Calculated densities of states near the Fermi level for crystals that contain germanium

For 11 crystals that contain germanium, the densities of states near the Fermi level were calculated with PBEsol using FLEUR, and the results are collected in the table below. The mean atomic mass listed here requires no calculation beyond averaging the atomic masses in the formula.

```
crystal	structure	DOS within 0.2 eV of the Fermi level (states/eV per atom)	mean atomic mass (u)
Co2Ge	P6_3/mmc	1.05	63.5
FeGe	P2_13	0.84	64.2
Nb3Co3SiGe2	P-62m	0.76	69.9
Zr3Cu4Ge2	P-62m	0.36	74.8
PtGe2	Pnnm	0.35	113.4
Co2Ni2Si3Ge	Pm	0.34	49.0
Ni4Si3Ge	R3	0.34	49.0
CoNi2PdGe4	Pm	0.32	71.7
CaMgHfGe2	Cmmm	0.29	77.6
NiPtSiGe	Pm	0.28	88.6
CaBe2Ge2	P4/nmm	0.17	40.7
```

The highest density of states near the Fermi level in the table belongs to Co2Ge (1.05 states/eV per atom). The lowest density of states near the Fermi level belongs to CaBe2Ge2 (0.17 states/eV per atom). There is no evident trend linking the mean atomic mass to the density of states near the Fermi level across these entries. These results do not establish that all the crystals listed can be made, and some of them exist only on paper.